**Calculated density, density of states near the Fermi level and mean nearest-neighbour distance of crystals that contain titanium**

We calculated the density, density of states near the Fermi level and mean nearest-neighbour distance of 10 crystals that contain titanium with AM05, using VASP, and list them in the following table. The mean atomic mass was obtained from the formula of each crystal, not calculated.

```
crystal,density (g/cm³),mean atomic mass (u),DOS within 0.2 eV of the Fermi level (states/eV per atom),mean nearest-neighbour distance (Å)
TiPt (CsCl type),13.1,121.47,1.41,2.715
Hf3TiGe4 (Cmmm),9.7,109.23,0.28,2.630
TiIrRuGe (P4mm),12.2,103.45,0.77,2.616
Ti2NbRu4W (Pmmm),11.2,97.09,0.83,2.625
TiMo (R-3m),7.6,71.91,1.26,2.660
Ti3Cu4 (I4/mmm),7.0,56.83,0.56,2.562
TiAl (WC type),3.8,37.42,1.22,2.835
TiSi2 (Fddd),4.2,34.68,0.36,2.519
Ti4CN3 (Cmmm),5.4,30.69,0.36,2.104
Ti4C3N (R-3m),5.2,30.19,0.20,2.119
```

- Values of density of states near the Fermi level range from 0.20 states/eV per atom for Ti4C3N to 1.41 states/eV per atom for TiPt.
- Across the table, a higher density of states near the Fermi level and a larger mean nearest-neighbour distance generally occur together.
- Exceptions exist. One is Ti3Cu4, whose density of states near the Fermi level of 0.56 states/eV per atom is higher than the 0.28 states/eV per atom of Hf3TiGe4, while its mean nearest-neighbour distance of 2.562 Å is smaller than the 2.630 Å of Hf3TiGe4.